The table lists density of states near the Fermi level and work function for 19 films with (10-10) faces, calculated with r2SCAN in the unnamed code. Before the calculations, each structure was relaxed with PBEsol.

```
crystal            crystal structure                    film  DOS within 0.2 eV of the Fermi level (states/eV per atom)  work function (eV)
TiNbAl2Ru4(10-10)               R-3m                   6.2 Å                                                      0.587                4.20
CuAu2Sn3(10-10)                P-3m1                   3.7 Å                                                      0.490                4.50
Ta2C(10-10)                        –  8 Å, Ta at the surface                                                      0.720                3.73
Nb2N(10-10)                    P-31m                   4.6 Å                                                      0.676                3.52
Li6ZnAg(10-10)                  R-3m                   6.5 Å                                                      0.374                2.85
PtTeSe(10-10)                  P-3m1                  10.2 Å                                                      0.251                5.10
Ta2N(10-10)                    P-31m                   9.1 Å                                                      0.622                4.09
TiGaNi(10-10)                  P-62m                  17.4 Å                                                      0.667                4.31
Mo3P2C(10-10)                    R32                   6.2 Å                                                      0.589                4.37
TiReSi(10-10)                  P-62m                  19.5 Å                                                      0.427                4.55
Zr2InC(10-10)               P6_3/mmc                  14.4 Å                                                      0.481                3.51
Zr2CN(10-10)                    R-3m                   3.8 Å                                                      0.360                2.43
Os(10-10)                        hcp                   7.1 Å                                                      1.128                5.23
CuAu5Sn6(10-10)                P-3m1                   7.5 Å                                                      0.537                4.34
Ta4Nb2C3(10-10)                    –  8 Å, Nb at the surface                                                      0.649                3.28
ZrHf2C3(10-10)                 P-3m1                  11.3 Å                                                      0.452                3.83
HfRe2(10-10)                P6_3/mmc                   9.0 Å                                                      0.841                4.01
Hf3As2S3(10-10)                P-62m                  18.5 Å                                                      0.114                4.39
FeSn(10-10)                   P6/mmm                   7.5 Å                                                      0.713                4.25
```

Os(10-10) has the largest work function in the table, 5.23 eV. The smallest work function, 2.43 eV, belongs to Zr2CN(10-10). There is no evident relation between the density of states near the Fermi level and the work function among the crystals listed. Separating the 3 crystals that contain zirconium gives a mean work function of 3.26 eV for them and 4.17 eV for the rest.